Calculated values of effective hole mass and band gap are given for 6 crystals that contain aluminium. All calculations were carried out in the unnamed code at the HISS+SOC level.

```
crystal         structure  hole mass (mₑ)  band gap (eV)
Al5As4P              Imm2            0.28          2.266
Al3Ga2InP6           P3m1            0.41          2.193
Al5GaIn2Sb4As4         P1            0.21          0.776
Al5Ga2InSb4As4         P1            0.21          0.753
Al3Ga2InSb6          P3m1            0.17          0.647
Al4In2Sb4AsP           Cm            0.16          0.443
```

Of the crystals listed, Al5As4P has the largest band gap, 2.266 eV, and Al4In2Sb4AsP has the smallest band gap, 0.443 eV. The effective hole masses roughly follow the band gaps, with the larger effective hole masses found mostly among the crystals of larger band gap. This does not hold for Al5As4P compared with Al3Ga2InP6. With a larger band gap, 2.266 eV versus 2.193 eV, Al5As4P nonetheless has a smaller effective hole mass, 0.28 mₑ versus 0.41 mₑ.